Computed electron affinity, ionisation energy and minimum direct gap, films with (110) faces

GPAW was used with HSE06@PBE to calculate the electron affinity, ionisation energy and minimum direct gap of the 9 films with (110) faces tabulated below. The calculations use structures previously relaxed with a different method, PBEsol.

```json
[
  {"crystal": "BeO(110)", "crystal structure": "P4_2/mnm", "film": "14.7 Å", "electron affinity (eV)": 1.38, "ionisation energy (eV)": 8.540, "minimum direct gap (eV)": 7.17},
  {"crystal": "KInS2(110)", "crystal structure": "I-42d", "film": "10.1 Å", "electron affinity (eV)": 2.83, "ionisation energy (eV)": 6.053, "minimum direct gap (eV)": 3.22},
  {"crystal": "C(110)", "crystal structure": "diamond", "film": "3.8 Å, H-capped", "electron affinity (eV)": 0.91, "ionisation energy (eV)": 4.499, "minimum direct gap (eV)": 3.58},
  {"crystal": "In2Ge2O7(110)", "crystal structure": "C2/m", "film": "15.7 Å", "electron affinity (eV)": 5.36, "ionisation energy (eV)": 8.794, "minimum direct gap (eV)": 3.62},
  {"crystal": "Si(110)", "crystal structure": "diamond", "film": "7.7 Å, H-capped", "electron affinity (eV)": 3.26, "ionisation energy (eV)": 5.123, "minimum direct gap (eV)": 1.86},
  {"crystal": "LiAgCl2(110)", "crystal structure": "P4/mmm", "film": "5.3 Å", "electron affinity (eV)": 3.29, "ionisation energy (eV)": 6.501, "minimum direct gap (eV)": 4.36},
  {"crystal": "AlAs(110)", "crystal structure": "zinc blende", "film": "10.0 Å", "electron affinity (eV)": 4.36, "ionisation energy (eV)": 5.739, "minimum direct gap (eV)": 1.95},
  {"crystal": "LiAgTe(110)", "crystal structure": "half-Heusler", "film": "6.9 Å", "electron affinity (eV)": 3.43, "ionisation energy (eV)": 4.827, "minimum direct gap (eV)": 2.21},
  {"crystal": "Li2GeO3(110)", "crystal structure": "Cmc2_1", "film": "9.5 Å", "electron affinity (eV)": 2.09, "ionisation energy (eV)": 7.349, "minimum direct gap (eV)": 5.29}
]
```

In2Ge2O7(110) has the highest ionisation energy of all entries, at 8.794 eV. At the other end is C(110), with 4.499 eV. There is a broad tendency for a higher ionisation energy to go with a larger minimum direct gap. One counter-example is AlAs(110), whose ionisation energy of 5.739 eV is higher than the 4.499 eV of C(110). Even so, its minimum direct gap is smaller, at 1.95 eV compared with 3.58 eV. Taking only the 3 crystals that contain oxygen, the mean ionisation energy comes to 8.228 eV. The other crystals give a mean of 5.457 eV.